Here 16 point defects in crystals that contain boron are set out with their density of states near the Fermi level, distance to the site's neighbours and change in volume per atom. None of these figures is measured: each was computed with r2SCAN in the unnamed code.

```
crystal  crystal structure                                                               defect  DOS within 0.4 eV of the Fermi level (states/eV per atom)  mean distance to neighbours (Å)  change in volume (%)
ThTiB4                Cmmm                                                              12.5% C                                                       0.24                            1.833                -2.626
TiNbB2                Amm2                                           Mo-doped, cell of 28 atoms                                                       0.35                            2.388                -1.040
Ta3V3B4               P2/m                                                              12.5% N                                                       0.30                            2.167                -0.943
WB3                   R-3m                                                              12.5% V                                                       0.09                            2.298                -0.869
ScNbB2              Pmn2_1                                            N-doped, cell of 32 atoms                                                       0.46                            1.934                -0.743
WB4                   Immm  Mo-doped, +1.5% biaxial strain in the (001) plane, cell of 30 atoms                                                       0.10                            2.292                -0.045
LuOs3B2             P6/mmm                                           Pt-doped, cell of 36 atoms                                                       0.52                            2.227                 0.310
TiB                   Pnma                                           Mg-doped, cell of 32 atoms                                                       0.48                            2.433                 0.571
NiB                   Cmcm                                           Cu-doped, cell of 24 atoms                                                       0.30                            2.196                 0.943
GaBSb2                P3m1                                           Zn-doped, cell of 72 atoms                                                       0.07                            2.577                 0.950
HfB2                P6/mmm                                            Y-doped, cell of 54 atoms                                                       0.07                            2.552                 1.072
WB2               P6_3/mmc                                           Al-doped, cell of 48 atoms                                                       0.26                            1.915                 2.566
ThCr2B6               Immm                                                              5.56% F                                                       0.43                            2.097                 2.845
Ni2B                I4/mcm                                            P-doped, cell of 24 atoms                                                       0.60                            2.212                 3.239
Ta5B6                 Cmmm                                                              16.7% N                                                       0.26                            2.145                 3.280
Fe2B                I4/mcm                                           Al-doped, cell of 24 atoms                                                       0.47                            2.309                 5.043
```

P-doped Ni2B and Ta5B6 with 16.7% N have almost the same change in volume per atom, 3.239 % and 3.280 %, but clearly different densities of states near the Fermi level: 0.60 states/eV per atom and 0.26 states/eV per atom. Knowing the change in volume per atom of a crystal in this table tells us little about its density of states near the Fermi level. If we group together the 3 crystals that contain tungsten, their densities of states near the Fermi level average 0.15 states/eV per atom. The other crystals average 0.35 states/eV per atom.